The table below lists the lattice parameter b and lattice parameter a of 7 crystals of space group Pmmm that contain iridium, calculated with r2SCAN in GPAW.

```
crystal   b (Å)   a (Å)
AlCuIr     4.18  2.7017
RhIr       3.84  2.7097
NiPtIr2    3.72  2.7195
CoIrRuW    3.76  3.7157
NbCoIrRu   3.80  3.7671
TaCoIrRu   3.80  3.7708
InCuAgIr   3.93  3.8315
```

Of the crystals in the table, AlCuIr has the largest lattice parameter b (4.18 Å) and NiPtIr2 the smallest (3.72 Å). No clear connection between the lattice parameter b and the lattice parameter a can be discerned in these data.